**Calculated longitudinal speed of sound and density for crystals of space group P3m1 that contain ruthenium**

The table lists longitudinal speed of sound and density for 7 crystals of space group P3m1 that contain ruthenium. All values were calculated with PET-OMat-S in UPET 0.3.1.

| crystal | longitudinal speed of sound (km/s) | density (g/cm³) |
|---|---|---|
| TaRuCN | 5.084 | 11.9 |
| Co5Ir5Ru2 | 5.167 | 15.4 |
| AgRhRu2 | 5.253 | 11.6 |
| CoPtRuSi6 | 5.651 | 6.5 |
| CoPdRuSi6 | 6.067 | 5.5 |
| HfNbRuN3 | 6.216 | 10.6 |
| ZrTiRuN3 | 7.288 | 7.4 |

The longitudinal speed of sound ranges from 5.084 km/s for TaRuCN to 7.288 km/s for ZrTiRuN3. Sort the crystals by density. The longitudinal speed of sound then mostly falls along the list. So a higher density tends to go with a lower longitudinal speed of sound. Compare HfNbRuN3 with CoPtRuSi6. HfNbRuN3 has the higher density: 10.6 g/cm³ against 6.5 g/cm³. Its longitudinal speed of sound is higher, though: 6.216 km/s against 5.651 km/s. For the 3 crystals that contain nitrogen, the mean longitudinal speed of sound comes to 6.196 km/s. For all other crystals, it comes to 5.534 km/s.